# Calculated elastic constant C11 and elastic constant C44 of crystals that contain sulfur

Listed below are the elastic constant C11 and elastic constant C44 of 14 crystals that contain sulfur, as obtained from calculations at the PET-MAD-S 1.6 level with UPET. The mean atomic mass is determined by the formula of each crystal and is therefore independent of the calculations.

| crystal | structure | mean atomic mass (u) | C11 (GPa) | C44 (GPa) |
|---|---|---|---|---|
| ZnHg2Te2S | P3m1 | 126 | 58.8 | 14.87 |
| ReTeS | F-43m | 115 | 122.9 | 48.14 |
| Cd3HgTe2SeS | P3m1 | 113 | 60.5 | 7.84 |
| CdSnSeS | P4/mmm | 86 | 100.3 | 19.68 |
| BeHgS2 | P3m1 | 68 | 93.0 | 27.07 |
| TaSF2 | P4/mmm | 63 | 254.8 | 27.30 |
| Zn4TeSeS2 | P3m1 | 67 | 103.8 | 25.29 |
| Hg3SeS2 | I-4m2 | 124 | 73.4 | 19.63 |
| Mg3Se2S | P-3m1 | 44 | 134.8 | 47.32 |
| Ge8Sn4Te8SeS3 | P3m1 | 94 | 76.0 | 27.86 |
| Zn6BeHgS8 | P3m1 | 54 | 113.7 | 27.44 |
| Zn6TeSe2S3 | P3m1 | 65 | 105.4 | 25.52 |
| MgZn5Se3S3 | P3m1 | 57 | 106.0 | 24.01 |
| Cd4Te2SeS | P3m1 | 102 | 65.2 | 12.48 |

Of all entries, ReTeS has the highest elastic constant C44 and Cd3HgTe2SeS the lowest elastic constant C44, at 48.14 GPa and 7.84 GPa respectively. On the whole, a higher elastic constant C44 is accompanied by a higher elastic constant C11. One departure from the trend concerns Ge8Sn4Te8SeS3 and MgZn5Se3S3. With 27.86 GPa against 24.01 GPa, Ge8Sn4Te8SeS3 has the higher elastic constant C44, but its elastic constant C11 (76.0 GPa) is lower than that of MgZn5Se3S3 (106.0 GPa). With elastic constant C44 values of 27.30 GPa and 27.44 GPa, TaSF2 and Zn6BeHgS8 are almost indistinguishable in this respect, whereas their elastic constant C11 values, 254.8 GPa and 113.7 GPa, are clearly distinct.